### Crystals that contain rhodium: transverse speed of sound and formation energy

UPET 0.3.1 calculations with PET-OMat-S gave the transverse speed of sound and formation energy of the 7 crystals that contain rhodium in the table.

| crystal | structure | transverse speed of sound (km/s) | formation energy (eV/atom) |
|---|---|---|---|
| CoRhRu2 | P-6m2 | 3.3 | 0.10 |
| Co7Rh | C2/m | 3.1 | 0.04 |
| Sc4FeCo3Rh4 | P2/m | 2.7 | -0.54 |
| AlRh | R-3m | 3.1 | -0.73 |
| Ti2TaPt3Rh6 | Pmm2 | 3.2 | -0.73 |
| Al6CoRh2Ru3 | Cmmm | 3.7 | -0.79 |
| Al3CuPtRh3 | P4mm | 2.8 | -0.85 |

No pattern connecting formation energy and transverse speed of sound emerges from this table.